For 9 crystals with the cubic perovskite structure that contain oxygen, the volume per atom and density were calculated with MACE-MPA-0 using MACE, and the results are given in the following table. The mean atomic mass given in the table was not a result of the calculations but followed from the chemical formula.

| crystal | mean atomic mass (u) | volume per atom (Å³) | density (g/cm³) |
|---|---|---|---|
| BaBiO3 | 78.9 | 17.31 | 7.6 |
| BaReO3 | 74.3 | 13.48 | 9.2 |
| RbTaO3 | 62.9 | 13.52 | 7.7 |
| NdRuO3 | 58.7 | 12.48 | 7.8 |
| ZrSnO3 | 51.6 | 14.69 | 5.8 |
| NaTaO3 | 50.4 | 12.64 | 6.6 |
| LuAlO3 | 50.0 | 9.78 | 8.5 |
| RbAsO3 | 41.7 | 12.12 | 5.7 |
| SnSiO3 | 39.0 | 10.40 | 6.2 |

The table showed a tendency for the mean atomic mass to be higher in crystals where the volume per atom was larger. Compared with BaReO3, ZrSnO3 had a larger volume per atom, 14.69 Å³ against 13.48 Å³, and yet a lower mean atomic mass, 51.6 u against 74.3 u, contrary to the tendency. Of the crystals in the table, BaBiO3 had the largest volume per atom, at 17.31 Å³, and LuAlO3 the smallest, at 9.78 Å³.